Band gap and volume per atom of crystals of space group P4/mmm that contain oxygen

The table lists band gap and volume per atom for 8 crystals of space group P4/mmm that contain oxygen, calculated with r2SCAN in the unnamed plane-wave code. Keep in mind that these calculations say nothing about whether every crystal here can actually be made. Some exist only on paper.

```
crystal      band gap (eV)  volume per atom (Å³)
Ba3Zr2HfO9           3.800                  14.8
Ba4Zr3HfO12          3.776                  14.8
Ba2ZrGeO6            2.329                  13.5
Ba3ZrTi2O9           2.175                  13.5
NaMg2Ta3O10          2.013                  13.8
Sr2NbSbO6            0.000                  14.2
Ti2NbPbO6            0.000                  11.7
YAlBi2O6             0.000                  13.3
```

The 4 crystals that contain zirconium have a mean band gap of 3.020 eV. The others average 0.503 eV. In most pairs, the crystal with the larger volume per atom also has the larger band gap. An exception appears with Sr2NbSbO6 (volume per atom 14.2 Å³, band gap 0.000 eV) and Ba2ZrGeO6 (volume per atom 13.5 Å³, band gap 2.329 eV): the crystal with the larger volume per atom, Sr2NbSbO6, has the smaller band gap.